This table gathers 16 films that contain tellurium and gives the minimum direct gap and electron affinity of each, as PBEsol predicts them in SIESTA 5.4.2. Before these calculations, PBE relaxes the crystal structures.

| crystal | crystal structure | film | minimum direct gap (eV) | electron affinity (eV) |
|---|---|---|---|---|
| LaSbTe(100) | P4/nmm | 8.8 Å | 0.21 | 4.16 |
| PtBiTe(001) | P2_13 | 6.8 Å | 0.33 | 4.28 |
| AuGe2SbTe5(11-20) | P3m1 | 4.3 Å | 0.38 | 4.06 |
| AgInTe2(11-20) | R3m | 7.0 Å | 0.54 | 4.51 |
| CdTe(10-10) | P3_221 | 9.3 Å | 0.65 | 4.39 |
| Ge2BiSbTe5(010) | Cm | 12.3 Å | 0.67 | 4.07 |
| Ca4TeCI2(010) | C2/m | 10.4 Å | 0.72 | 1.76 |
| GeSn2Te2Se(11-20) | P3m1 | 8.7 Å | 0.84 | 3.98 |
| Ge2SnTe2Se(11-20) | P3m1 | 8.5 Å | 0.88 | 4.08 |
| Ge2TeS(010) | Cm | 6.0 Å | 1.04 | 4.18 |
| In2TeS(100) | Pmn2_1 | 8.5 Å | 1.11 | 4.11 |
| MgZn4Te4Se(100) | Imm2 | 6.5 Å | 1.62 | 3.64 |
| Zn4CdTeS4(010) | R3m | 8.0 Å | 1.85 | 3.75 |
| ZnCd4Te5(100) | Imm2 | 4.6 Å | 2.25 | 3.19 |
| Mg4TeSe3(11-20) | R3m | 6.5 Å | 2.45 | 3.16 |
| BeTe(11-20) | wurtzite | 4.0 Å | 3.00 | 3.06 |

Sort the crystals by electron affinity, and their minimum direct gaps mostly run the other way. Compare Ge2TeS(010) with AuGe2SbTe5(11-20). The electron affinity is larger for Ge2TeS(010), 4.18 eV against 4.06 eV, and still the minimum direct gap of Ge2TeS(010) is larger: 1.04 eV against 0.38 eV. Zn4CdTeS4(010) likewise defies the tendency when set against Ca4TeCI2(010). Its electron affinity reaches 3.75 eV, while Ca4TeCI2(010) stops at 1.76 eV. Yet the minimum direct gap of Zn4CdTeS4(010), 1.85 eV, is larger than that of Ca4TeCI2(010), 0.72 eV.